Computed phonon-limited resistivity at 300 K, minimum optical phonon frequency and maximum zone-centre phonon frequency without LO shift for a set of crystals of two elements

The table lists the phonon-limited resistivity at 300 K, minimum optical phonon frequency and maximum zone-centre phonon frequency without LO shift of 11 crystals of two elements, calculated with PBEsol in the unnamed code.

| crystal | resistivity from phonons at 300 K (μΩ cm) | min. optical phonon at Γ (cm⁻¹) | max. phonon at Γ, no LO shift (cm⁻¹) |
|---|---|---|---|
| Sc3O (P6_322) | 82.5 | 149.1 | 362.4 |
| TaPt (P4/nmm) | 15.4 | 114.3 | 181.0 |
| RhSn2 (fluorite) | 13.5 | 143.3 | 163.1 |
| TaRh (P4/mmm) | 12.5 | 139.9 | 199.7 |
| PdSn2 (fluorite) | 11.5 | 130.2 | 142.0 |
| TaPt (P4/mmm) | 10.1 | 119.2 | 162.3 |
| Pd3Pt (Cu3Au type) | 9.1 | 141.9 | 226.8 |
| Nb2Mo (I4/mmm) | 8.3 | 188.7 | 225.6 |
| PtRh3 (Cu3Au type) | 5.3 | 162.7 | 233.6 |
| InAg5 (P-62m) | 4.5 | 69.9 | 169.8 |
| Au3Pt (Cu3Au type) | 4.0 | 96.0 | 163.4 |

Within this set of crystals, the phonon-limited resistivity at 300 K cannot be inferred from the minimum optical phonon frequency, since no clear connection between the two is present. The phonon-limited resistivity at 300 K ranges from 4.0 μΩ cm for Au3Pt to 82.5 μΩ cm for Sc3O.